**Mean nearest-neighbour distance and surface energy for a set of films with (11-20) faces**

The table lists the mean nearest-neighbour distance and surface energy of 7 films with (11-20) faces, calculated with PBEsol in VASP.

```
crystal            crystal structure   film  mean nearest-neighbour distance (Å)  surface energy (J/m²)
MgSiO3(11-20)                    R3c  7.3 Å                               1.7370                   1.28
MgZnO2(11-20)                   P3m1  6.5 Å                               1.9088                   1.24
CoNi2Si6(11-20)                P-3m1  7.5 Å                               2.2996                   1.60
FeSe(11-20)                NiAs type  7.4 Å                               2.3434                   0.75
Ge2TeS(11-20)                    R3m  6.0 Å                               2.4834                   0.40
InAu2SnBi2(11-20)                R3m  7.1 Å                               2.8443                   0.53
SnPb4Te5(11-20)                 R-3m  6.8 Å                               3.1073                   0.50
```

On the whole, the crystals whose mean nearest-neighbour distance is larger are those whose surface energy is lower. One counterexample is CoNi2Si6(11-20), whose mean nearest-neighbour distance of 2.2996 Å is larger than that of MgSiO3(11-20) (1.7370 Å), although its surface energy, 1.60 J/m², is higher than the 1.28 J/m² of MgSiO3(11-20).